**Calculated outward shift of the neighbours, gap between filled and empty levels and defect formation energy for point defects in crystals that contain oxygen**

The numbers in this table are calculated, not measured: outward shift of the neighbours, gap between filled and empty levels and defect formation energy for 10 point defects in crystals that contain oxygen, from r2SCAN runs in the unnamed plane-wave code.

```
crystal     crystal structure                                      defect  mean outward shift of neighbours (Å)  gap between filled and empty levels (eV)  defect formation energy (eV)
Sc2O3                    Ia-3  Sc vacancy (site 1 of 2), cell of 39 atoms                                 0.161                                     0.339                         14.67
Al3InO6                    R3  Al vacancy (site 1 of 3), cell of 39 atoms                                 0.220                                     0.232                         12.39
TaNbAl2O8                  Cm   O vacancy (site 4 of 8), cell of 35 atoms                                −0.021                                     1.168                          6.55
ThSeO                  P4/nmm                 O vacancy, cell of 23 atoms                                 0.046                                     0.692                          6.43
Ga4SiSnO10               Amm2   O vacancy (site 4 of 6), cell of 47 atoms                                −0.044                                     2.091                          4.96
MgZn7O8                    Pm   O vacancy (site 3 of 8), cell of 31 atoms                                −0.173                                     1.776                          4.23
SrZrTeO6                 P312                 O vacancy, cell of 26 atoms                                 0.076                                     2.648                          3.34
FeBO3                    R-3c          B-on-Fe antisite, cell of 40 atoms                                −0.070                                     1.713                          0.65
Mg2ZnCdO4              P4/mmm         Cd-on-Zn antisite, cell of 32 atoms                                 0.108                                     1.014                          0.58
MgZnO2                  P-4m2         Mg-on-Zn antisite, cell of 64 atoms                                −0.012                                     2.595                         −2.38
```

Roughly speaking, gap between filled and empty levels runs against defect formation energy: a higher defect formation energy mostly goes with a smaller gap between filled and empty levels. Not every pair follows it. For the O vacancy in Ga4SiSnO10 the defect formation energy is 4.96 eV and for the Cd-on-Zn antisite in Mg2ZnCdO4 it is 0.58 eV, but the gap between filled and empty levels of the O vacancy in Ga4SiSnO10 (2.091 eV) is larger than that of the Cd-on-Zn antisite in Mg2ZnCdO4 (1.014 eV). The defect formation energy of the Sc vacancy in Sc2O3 is highest in the table at 14.67 eV, while that of the Mg-on-Zn antisite in MgZnO2 is lowest at −2.38 eV.

We treat the defects as neutral and give their energies for exchange of atoms with the pure elements.